The table below lists lattice parameter a and density for 12 crystals of space group Pmmm that contain iridium, calculated with PBEsol in VASP 6.6.1.

```json
[
  {"crystal": "CoIrRuW", "a (Å)": 3.7107, "density (g/cm³)": 16.83},
  {"crystal": "NiPtIr2", "a (Å)": 2.7024, "density (g/cm³)": 19.65},
  {"crystal": "AlRhIr", "a (Å)": 2.7028, "density (g/cm³)": 10.86},
  {"crystal": "CoNiIrW", "a (Å)": 3.6342, "density (g/cm³)": 16.44},
  {"crystal": "Co3Ni2IrRu2", "a (Å)": 3.5754, "density (g/cm³)": 12.30},
  {"crystal": "HfVIrWO8", "a (Å)": 3.1347, "density (g/cm³)": 9.11},
  {"crystal": "MnAlNiIr", "a (Å)": 3.1858, "density (g/cm³)": 10.83},
  {"crystal": "CoIr3", "a (Å)": 2.6772, "density (g/cm³)": 19.96},
  {"crystal": "FeCoPdIr", "a (Å)": 3.6067, "density (g/cm³)": 13.54},
  {"crystal": "CoNiIrMo", "a (Å)": 3.6318, "density (g/cm³)": 13.61},
  {"crystal": "Al4Co2NiIr", "a (Å)": 2.8874, "density (g/cm³)": 8.26},
  {"crystal": "Al6PtIr2", "a (Å)": 2.8050, "density (g/cm³)": 8.02}
]
```

No clear connection between the lattice parameter a and the density is apparent in these data. The lattice parameter a ranges from 2.6772 Å for CoIr3 to 3.7107 Å for CoIrRuW.